**Crystals that contain hafnium: volume per atom, refractive index, band gap and static permittivity**

Below are the calculated volume per atom, refractive index, band gap and static permittivity of 7 crystals that contain hafnium. The calculations used LDA as implemented in the unnamed code.

| crystal | structure | volume per atom (Å³) | long-wavelength refractive index | band gap (eV) | static relative permittivity |
|---|---|---|---|---|---|
| Ba2HfTiO6 | Fm-3m | 13.038 | 2.360 | 2.51 | 70 |
| HfSi5N8 | I-4 | 10.254 | 2.296 | 3.39 | 14 |
| HfO2 | P4_2/nmc | 10.639 | 2.284 | 4.48 | 56 |
| ThHfSi2O8 | I-4m2 | 11.762 | 1.974 | 4.68 | 13 |
| HfTiO4 | F-43m | 26.310 | 1.654 | 4.11 | 5 |
| HfSnO4 | F-43m | 28.782 | 1.521 | 3.81 | 4 |
| CaHfF6 | Fm-3m | 18.336 | 1.413 | 7.37 | 5 |

Of all the entries, CaHfF6 reaches the largest band gap and Ba2HfTiO6 the smallest, with 7.37 eV and 2.51 eV respectively. In most pairs of crystals, the one with the higher refractive index has the smaller band gap. A departure from this pattern is seen for HfO2 and HfSnO4. Their refractive indices are 2.284 and 1.521, so HfO2 has the higher refractive index, but the band gaps are 4.48 eV and 3.81 eV, so the band gap of HfO2 is larger.